Table of density and mean nearest-neighbour distance for crystals that contain lead

This table reports the density and mean nearest-neighbour distance of 6 crystals that contain lead, calculated with HSEsol using VASP. Mean atomic masses were obtained from the formulas and are not outputs of the calculations.

```
crystal,structure,density (g/cm³),mean nearest-neighbour distance (Å),mean atomic mass (u)
Cd2SnPbP4,I-4,5.506,2.524,84
Sn2PbS3,P-3m1,6.172,2.883,90
Sn2PbSe3,P-3m1,7.026,2.983,114
HgPbSeS,P3m1,6.941,2.659,130
Pb2SeS,P-4m2,5.920,2.857,131
Sn2PbTe3,P-3m1,7.215,3.155,138
```

Crystals with a larger mean nearest-neighbour distance tend to have a higher density as well. This does not hold for Sn2PbS3 compared with HgPbSeS. With a larger mean nearest-neighbour distance, 2.883 Å versus 2.659 Å, Sn2PbS3 nonetheless has a lower density, 6.172 g/cm³ versus 6.941 g/cm³.

Each step down the group in Sn2PbS3 6.172 g/cm³, Sn2PbSe3 7.026 g/cm³, Sn2PbTe3 7.215 g/cm³ is accompanied by an increase in the density. Among these crystals, Sn2PbTe3 has the highest density, 7.215 g/cm³, and Cd2SnPbP4 the lowest density, 5.506 g/cm³.